## Crystals of space group P4/mmm: density and mean nearest-neighbour distance

The values of density and mean nearest-neighbour distance in this table are calculated, not measured. They come from GFN1-xTB runs in tblite for 10 crystals of space group P4/mmm. Unlike the other columns, the mean atomic mass follows directly from the formula.

| crystal | density (g/cm³) | mean atomic mass (u) | mean nearest-neighbour distance (Å) |
|---|---|---|---|
| CoRu7 | 11.753 | 96 | 2.66 |
| ZnPb3Te3Se | 8.535 | 144 | 3.00 |
| Ag2IBr | 6.480 | 106 | 2.97 |
| Ag4BrCl3 | 6.443 | 77 | 2.93 |
| CuAgBr2 | 6.063 | 83 | 2.82 |
| Cu4BrCl3 | 5.507 | 55 | 2.76 |
| Ti4CN3 | 5.440 | 31 | 2.06 |
| Ti2CN | 5.304 | 30 | 2.12 |
| CuI2 | 4.721 | 106 | 2.60 |
| ScAl2GaP4 | 3.560 | 37 | 2.48 |

A larger mean nearest-neighbour distance usually goes with a higher mean atomic mass here. This is a tendency, not a strict rule. Compare Ag4BrCl3 with CuI2. The mean nearest-neighbour distance of Ag4BrCl3 is larger, at 2.93 Å versus 2.60 Å. Its mean atomic mass, at 77 u versus 106 u, is lower all the same. The largest mean nearest-neighbour distance here is 3.00 Å, for ZnPb3Te3Se. The smallest is 2.06 Å, for Ti4CN3.